### Table of gap between filled and empty levels, maximum atomic spin moment and substitution energy for point defects in crystals that contain sulfur

This table collects the calculated gap between filled and empty levels, maximum atomic spin moment and substitution energy of 6 point defects in crystals that contain sulfur. All values come from PBEsol calculations carried out in SIESTA 5.4.2.

\begin{tabular}{lrrrrr}
\hline
crystal & crystal structure & defect & gap between filled and empty levels (eV) & max. spin moment of an atom (μB) & substitution energy (eV) \\
\hline
CrCuS2 & R3m & Te-doped, cell of 28 atoms & 0.206 & 2.8 & 1.82 \\
CrCuSnS4 & Imma & Hf-doped, cell of 28 atoms & 0.356 & 2.6 & -3.39 \\
MoS2 & – & Fe-doped, sheet, cell of 36 atoms & 0.000 & 1.2 & 3.18 \\
Li2S & Immm & P-doped, +3.6\% biaxial strain in the (110) plane, cell of 24 atoms & 0.000 & 0.6 & 3.69 \\
MgCd2S3 & P3m1 & As-doped, cell of 24 atoms & 0.000 & 0.6 & 3.19 \\
Li3SbS3 & R-3 & Si-doped, cell of 28 atoms & 0.611 & 0.4 & 0.51 \\
\hline
\end{tabular}

Crystals with a larger gap between filled and empty levels tend to have a lower substitution energy. One departure from the tendency involves Si-doped Li3SbS3 and Hf-doped CrCuSnS4. Although Si-doped Li3SbS3 has the larger gap between filled and empty levels of the two, at 0.611 eV against 0.356 eV, its substitution energy of 0.51 eV is higher than the -3.39 eV of Hf-doped CrCuSnS4. All defects are taken to be neutral, with energies referred to exchange of atoms with the pure elements.